Crystals of space group P-31c: minimum direct gap, density and lattice parameter c

We report here the minimum direct gap, density and lattice parameter c of 7 crystals of space group P-31c, as calculated at the PBE level in VASP.

```
crystal,minimum direct gap (eV),density (g/cm³),c (Å)
CaLiAlF6,7.7,2.9,9.7590
LiMgAlF6,7.6,3.1,8.8538
SrLiAlF6,7.3,3.3,10.3618
CaLiGaF6,6.4,3.4,9.8908
CaLiInF6,5.4,3.7,10.0047
LiZnAlF6,5.7,3.7,8.9235
BaLiGaF6,6.2,4.0,11.1809
```

In general, the density tends to be lower where the minimum direct gap is larger. BaLiGaF6 and CaLiInF6 depart from this pattern: with 6.2 eV against 5.4 eV, BaLiGaF6 has the larger minimum direct gap, yet its density of 4.0 g/cm³ is higher than the 3.7 g/cm³ found for CaLiInF6. Values of the density range from 2.9 g/cm³ for CaLiAlF6 to 4.0 g/cm³ for BaLiGaF6. Separating the table into the 4 crystals that contain aluminium and the others gives mean densities of 3.2 g/cm³ and 3.7 g/cm³ respectively.

It should be borne in mind that some of these crystals are purely hypothetical, and calculations of this type do not reveal which of them can be made.